# Point defects in crystals that contain indium: outward shift of the neighbours, maximum gap near the Fermi level and defect formation energy

The table below lists outward shift of the neighbours, maximum gap near the Fermi level and defect formation energy for 14 point defects in crystals that contain indium. All values were calculated with PBEsol in VASP.

```
crystal     crystal structure                                                                defect  mean outward shift of neighbours (Å)  max. gap near the Fermi level (eV)  defect formation energy (eV)
YScInN3                  P3m1                                   In-on-Sc antisite, cell of 24 atoms                                  0.05                               1.369                         4.408
YSc2InN4                  R3m                      Y-on-Sc antisite (site 1 of 2), cell of 32 atoms                                  0.06                               0.639                         0.469
ScAlGaInO6                 R3                                          Ga vacancy, cell of 39 atoms                                  0.23                               2.630                         9.289
YInO3                     R32                                          In vacancy, cell of 29 atoms                                  0.33                               2.307                         8.677
AlGa2In2P5                 Cm             P vacancy (next to 1 Al, 2 Ga and 1 In), cell of 29 atoms                                 -0.16                               0.550                         3.223
ZnIn2O4                spinel                                          In vacancy, cell of 27 atoms                                  0.18                               1.067                         8.126
Sc3In2N5                 C2/m                   N vacancy (next to 3 In and 3 Sc), cell of 29 atoms                                  0.04                               0.528                         2.332
InAlN2                  I-42d                                          Al vacancy, cell of 31 atoms                                  0.25                               0.341                         9.645
Sc3InN4                I4/mmm                                   Sc-on-In antisite, cell of 32 atoms                                 -0.06                               0.433                        -4.809
Al2GaIn2P5               Imm2                                   Al-on-In antisite, cell of 30 atoms                                 -0.14                               1.437                        -0.709
YSc3In2N6                Pmm2                     Sc-on-In antisite (site 2 of 2), cell of 24 atoms                                 -0.06                               0.799                        -4.557
AlInCu2O4               P-3m1                                   Al-on-Cu antisite, cell of 32 atoms                                 -0.08                               0.376                        -0.803
LiInO2               I4_1/amd  O vacancy, +1.2% biaxial strain in the (001) plane, cell of 31 atoms                                  0.06                               0.687                         4.073
ScGa2InO6                P3m1                   O vacancy (next to 1 Ga and 3 In), cell of 29 atoms                                 -0.03                               0.938                         4.365
```

The defect formation energy of the Al vacancy in InAlN2 is the highest here, 9.645 eV. The defect formation energy of the Sc-on-In antisite in Sc3InN4 is the lowest, -4.809 eV. Crystals with a larger outward shift of the neighbours mostly have a higher defect formation energy as well. It is a tendency, not a strict rule. Compare the Y-on-Sc antisite in YSc2InN4 with the O vacancy in ScGa2InO6. The Y-on-Sc antisite in YSc2InN4 has the larger outward shift of the neighbours of the two, 0.06 Å against -0.03 Å. Its defect formation energy is still lower, 0.469 eV against 4.365 eV. 6 crystals in the table contain oxygen. Their mean defect formation energy is 5.621 eV, against 1.250 eV for the others. All defects here are neutral, and the energies assume atoms are exchanged with the pure elements.